### Calculated density, formation energy, volume per atom and band gap for crystals that contain oxygen

For 8 crystals that contain oxygen, the table gives the density, formation energy, volume per atom and band gap as calculated with PBE. The calculations were run in Quantum ESPRESSO. Keep in mind that PBE usually gives band gaps that are smaller than those found in measurements.

```
crystal        structure  density (g/cm³)  formation energy (eV/atom)  volume per atom (Å³)  band gap (eV)
HfSi2O6             C222             3.52                     −2.9608                 17.31          4.934
LiNbO3              R-3c             4.52                     −2.5551                 10.87          2.504
Hf2Si4GeSnO16      P-4m2             5.93                     −2.4928                 10.70          1.435
NbFeO4             I-4m2             4.61                     −1.9938                 12.77          0.000
ZrSn3O8             P3m1             2.65                     −1.7179                 29.99          2.122
MnO2            I4_1/amd             4.55                     −1.6101                 10.58          0.000
SrRu2PbO6          Fm-3m             7.83                     −1.3348                 12.58          0.000
TiHg2O4           I4/mmm             9.28                     −1.2308                 13.11          0.000
```

TiHg2O4 has the highest density in the table, 9.28 g/cm³, and ZrSn3O8 the lowest, 2.65 g/cm³. The density and the band gap mostly move in opposite directions here: when the density is higher, the band gap tends to be smaller. Hf2Si4GeSnO16 and MnO2 go against this. The density of Hf2Si4GeSnO16 is higher (5.93 g/cm³ against 4.55 g/cm³), but its band gap is larger than that of MnO2 (1.435 eV against 0.000 eV).